Shown below are 6 crystals of space group R3m that contain bismuth with their lattice parameter c and density. All values were calculated with rVV10 using Quantum ESPRESSO 7.5.

\begin{tabular}{lrr}
\hline
crystal & c (Å) & density (g/cm³) \\
\hline
SnBiSbS4 & 37.949 & 5.31 \\
SnBiSbSe4 & 39.387 & 6.30 \\
GeBiSbTe4 & 42.057 & 6.49 \\
SnBiSbTe4 & 42.018 & 6.56 \\
GeBi2Se4 & 40.833 & 6.64 \\
SiPbBi2 & 30.238 & 7.81 \\
\hline
\end{tabular}

Knowing the density of a crystal in this table says little about its lattice parameter c. The largest lattice parameter c in the table belongs to GeBiSbTe4 (42.057 Å), the smallest to SiPbBi2 (30.238 Å).